For 9 crystals of space group Pm that contain nitrogen, we calculated the mean nearest-neighbour distance, formation energy and density with MACE-MPA-0 in MACE, and the results are gathered in the table below. The mean atomic mass is not a calculated result. It follows directly from the chemical formula.

| crystal | mean nearest-neighbour distance (Å) | formation energy (eV/atom) | density (g/cm³) | mean atomic mass (u) |
|---|---|---|---|---|
| Si3Ge3N8 | 1.769 | -0.632 | 4.24 | 29.6 |
| AlIn2BN4 | 1.811 | -0.325 | 5.81 | 40.4 |
| SiGe4SnN8 | 1.832 | -0.186 | 5.00 | 39.2 |
| ScAl3N4 | 1.918 | -1.468 | 3.27 | 22.7 |
| SiSn5N8 | 1.960 | 0.059 | 5.49 | 52.4 |
| ScGaIn2N4 | 2.056 | -0.483 | 5.70 | 50.0 |
| Al2GaInP3N | 2.188 | -0.431 | 3.71 | 43.2 |
| TaNbCN | 2.239 | -0.649 | 11.02 | 75.0 |
| La8Se3N4O3 | 2.471 | -2.165 | 5.90 | 80.7 |

Crystals with a larger mean nearest-neighbour distance mostly have a higher mean atomic mass as well, although this is a tendency rather than a strict rule. Not every pair follows this. Although ScAl3N4 has a larger mean nearest-neighbour distance than AlIn2BN4 (1.918 Å against 1.811 Å), its mean atomic mass is lower (22.7 u against 40.4 u).